## The distance to the site's neighbours and substitution energy of phosphorus-doped crystals as calculated

The table below lists the distance to the site's neighbours and substitution energy of 12 phosphorus-doped crystals, as I calculated them with MACE-MPA-0 in MACE.

| crystal | crystal structure | defect | mean distance to neighbours (Å) | substitution energy (eV) |
|---|---|---|---|---|
| SiC | P6_3mc | P-doped, +1.2% biaxial strain in the (0001) plane, cell of 32 atoms | 1.854 | 1.3 |
| NbSi5C6 | P3m1 | P-doped, cell of 48 atoms | 2.156 | 2.0 |
| Cu7AgO4 | P2/m | P-doped, cell of 24 atoms | 2.177 | 2.0 |
| TiO2 | Pbcn | P-doped, cell of 24 atoms | 2.189 | 6.4 |
| Zn2SeS | P-4m2 | P-doped, −0.8% biaxial strain in the (001) plane, cell of 32 atoms | 2.294 | 1.2 |
| Ga2TeSe2 | I4_1md | P-doped, cell of 30 atoms | 2.342 | 1.2 |
| Nb2SnC | P6_3/mmc | P-doped, cell of 32 atoms | 2.371 | 0.3 |
| Hf3CN2 | P-3m1 | P-doped, cell of 24 atoms | 2.429 | 1.3 |
| Zr5HfN6 | Pmmm | P-doped, cell of 24 atoms | 2.465 | 1.8 |
| Cu2Sb | P4/nmm | P-doped, cell of 24 atoms | 2.611 | 0.3 |
| GeSn | P3m1 | P-doped, cell of 24 atoms | 2.630 | 0.0 |
| Mg2Ge | antifluorite | P-doped, cell of 24 atoms | 2.772 | -0.6 |

- The substitution energy ranges from -0.6 eV for P-doped Mg2Ge to 6.4 eV for P-doped TiO2.
- The distance to the site's neighbours and the substitution energy tend to move in opposite directions, with some exceptions.
- The tendency does not hold for P-doped Zr5HfN6 and P-doped Zn2SeS. The distance to the site's neighbours of P-doped Zr5HfN6 is larger (2.465 Å against 2.294 Å), but its substitution energy (1.8 eV) is higher than that of P-doped Zn2SeS (1.2 eV).
- The substitution energy of P-doped Cu7AgO4 is 2.0 eV and that of P-doped TiO2 is 6.4 eV, although the distance to the site's neighbours of the two hardly differs (2.177 Å and 2.189 Å).

The defects carry no charge, and each energy assumes that atoms are exchanged with the pure elements.